Table: band gaps for crystals that contain sulfur

Runs with DD-RSH-CAM in the unnamed plane-wave code give the band gaps of 12 crystals that contain sulfur shown below. These calculations use structures relaxed earlier with HSE06. The atomic mass column needs no calculation. Each value derives from the formula.

| crystal | band gap (eV) | mean atomic mass (u) |
|---|---|---|
| Li2ZnSiSe2S2 (C2) | 3.993 | 41.2 |
| Y4Cu4SeS3O4 (I4mm) | 3.227 | 53.1 |
| Y2Cu2SeSO2 (Imma) | 3.150 | 56.0 |
| ZnCu2SiSe2S2 (C2) | 2.575 | 55.3 |
| ZnGa2CdCu2S6 (P1) | 2.242 | 53.1 |
| Ga2CuPS2 (I-4m2) | 1.968 | 49.7 |
| Ga4Cu2P2SeS3 (C2) | 1.808 | 53.6 |
| ZnAu2SiSe2S2 (C2) | 1.724 | 88.7 |
| Ga4Cu2P2Se3S (C2) | 1.624 | 61.4 |
| Cd5PbS6 (C2/m) | 1.281 | 80.1 |
| CdPb5S6 (C2/m) | 1.209 | 111.7 |
| PbS (rock salt) | 0.644 | 119.6 |

- As a rule, where the mean atomic mass is higher, the band gap is smaller.
- Exceptions exist, among them Y2Cu2SeSO2 and Ga2CuPS2. The mean atomic mass of Y2Cu2SeSO2 is higher (56.0 u versus 49.7 u), while its band gap is larger (3.150 eV versus 1.968 eV).
- With almost equal mean atomic masses (53.1 u and 53.6 u), Y4Cu4SeS3O4 and Ga4Cu2P2SeS3 still differ clearly in band gap: 3.227 eV against 1.808 eV.
- Averaged over the 3 crystals that contain lead, the band gap is 1.045 eV. The others average 2.479 eV.
- The band gap ranges from 0.644 eV for PbS to 3.993 eV for Li2ZnSiSe2S2.